The table below lists elastic constant C33, elastic constant C13 and shear modulus for 12 crystals of space group P4/m. All values were calculated with SevenNet-l3i5 in SevenNet 0.13.0.

| crystal | C33 (GPa) | C13 (GPa) | shear modulus (GPa) |
|---|---|---|---|
| Cr4FeCoB4 | 425.28 | 268.4 | 131.5 |
| Li2NbBiO6 | 344.51 | 36.7 | 62.9 |
| MnCr4FeB4 | 425.29 | 253.8 | 143.3 |
| Li2TaPO6 | 436.00 | 55.1 | 122.1 |
| Li2NbVO6 | 419.28 | 61.8 | 85.9 |
| Sr2HfSnO6 | 312.04 | 95.0 | 89.7 |
| Li2TaSbO6 | 424.99 | 49.0 | 94.1 |
| Cs2GeSnI6 | 35.29 | 9.9 | 7.4 |
| Na2TaNbO6 | 439.99 | 57.7 | 97.4 |
| Li2NbSbO6 | 407.83 | 47.1 | 89.8 |
| MnFeW4B4 | 432.58 | 285.5 | 105.9 |
| Li2TaNbO6 | 474.43 | 47.8 | 92.2 |

The elastic constant C33 and the shear modulus broadly rise together: where the elastic constant C33 is higher, the shear modulus is mostly higher. Compare Li2TaNbO6 and Cr4FeCoB4: the elastic constant C33 is higher for Li2TaNbO6 (474.43 GPa against 425.28 GPa), while the shear modulus of Li2TaNbO6 is lower (92.2 GPa against 131.5 GPa). The elastic constant C33 hardly separates MnCr4FeB4 (425.29 GPa) from Li2NbVO6 (419.28 GPa), whereas the shear modulus does (143.3 GPa versus 85.9 GPa).